The table lists the formation energy and volume per atom of 8 crystals of space group Cm, calculated with PET-OMAD-S in UPET.

| crystal | formation energy (eV/atom) | volume per atom (Å³) |
|---|---|---|
| In2AsN | −0.010 | 20.91 |
| TaWMo3 | −0.059 | 15.81 |
| InP2N3 | −0.285 | 14.41 |
| AlGa5P6 | −0.423 | 20.17 |
| TiSn3Se4S4 | −0.572 | 23.71 |
| Hf2TaVC2 | −0.590 | 13.98 |
| MgAl4SnN6 | −1.126 | 11.51 |
| Y2ScAl8InN12 | −1.400 | 12.03 |

Of the crystals listed, TiSn3Se4S4 has the largest volume per atom (23.71 Å³) and MgAl4SnN6 the smallest (11.51 Å³). The table shows a tendency for the volume per atom to rise with the formation energy. Although TaWMo3 has a higher formation energy than TiSn3Se4S4 (−0.059 eV/atom and −0.572 eV/atom), its volume per atom of 15.81 Å³ is smaller than the 23.71 Å³ of TiSn3Se4S4.